Results for crystals of space group Immm that contain palladium: maximum zone-centre phonon frequency without LO shift, density, lattice parameter a and minimum optical phonon frequency

Calculations with PBEsol, performed in Quantum ESPRESSO 7.5, provide the maximum zone-centre phonon frequency without LO shift, density, lattice parameter a and minimum optical phonon frequency of the 6 crystals of space group Immm that contain palladium tabulated below.

```
crystal,"max. phonon at Γ, no LO shift (cm⁻¹)",density (g/cm³),a (Å),min. optical phonon at Γ (cm⁻¹)
Ag2PdO2,471,8.829,2.98,31.77
K2PdSe2,236,4.330,3.75,64.41
VPd2,232,10.530,2.70,141.99
K2PdS2,323,3.525,3.60,87.62
Sr2PdO3,660,6.179,3.50,-150.01
Li2PdO2,613,4.924,3.00,218.13
```

Of all crystals listed, K2PdSe2 shows the largest lattice parameter a (3.75 Å). At the other end of the range stands VPd2, with 2.70 Å. In general, the density is lower where the lattice parameter a is larger. Against this tendency, K2PdSe2 has a larger lattice parameter a than K2PdS2 (3.75 Å and 3.60 Å) but a higher density (4.330 g/cm³ and 3.525 g/cm³). A similar lattice parameter a does not imply a similar density. For Ag2PdO2 and Li2PdO2, the lattice parameter a is 2.98 Å and 3.00 Å, respectively, while the density is 8.829 g/cm³ and 4.924 g/cm³. In the phonon table above, a negative frequency denotes an imaginary mode, which indicates that the structure is not stable in this form.